Listed below are 18 crystals of space group P4/mmm that contain oxygen with their densities of states near the Fermi level, as computed with r2SCAN+rVV10 in VASP. Before these calculations, the structures had been relaxed with r2SCAN. Unlike the other columns, the mean atomic mass is obtained directly from the formula and not from the calculations.

```
crystal	DOS within 0.2 eV of the Fermi level (states/eV per atom)	mean atomic mass (u)
CrMoO6	0.455	30.5
RbRu2BiO6	0.418	59.3
ZrTaPb2O6	0.390	78.3
LaTiSeO2	0.372	59.5
LaTiSO2	0.371	50.2
Ba2GePbO6	0.277	65.0
BaSrRu2O6	0.248	52.3
Ca2ZrRuO6	0.203	36.8
Sr2ZrTaO6	0.191	54.3
Sr2RuSnO6	0.189	49.1
Mg2ZnCuO4	0.175	30.2
BaSrPb2O6	0.173	73.5
LaTiAl2O6	0.134	33.7
Sr2NbBiO6	0.124	57.3
Sr2TaBiO6	0.097	66.1
Sr2VInO6	0.076	43.7
Ba2NbPbO6	0.055	67.1
Mg2ZnGeO4	0.052	31.3
```

In this table the mean atomic mass and the density of states near the Fermi level show no clear relation. The highest and lowest values of the density of states near the Fermi level are those of CrMoO6 (0.455 states/eV per atom) and Mg2ZnGeO4 (0.052 states/eV per atom). CrMoO6 and Mg2ZnCuO4 differ little in mean atomic mass, 30.5 u compared with 30.2 u, but considerably in density of states near the Fermi level, 0.455 states/eV per atom compared with 0.175 states/eV per atom.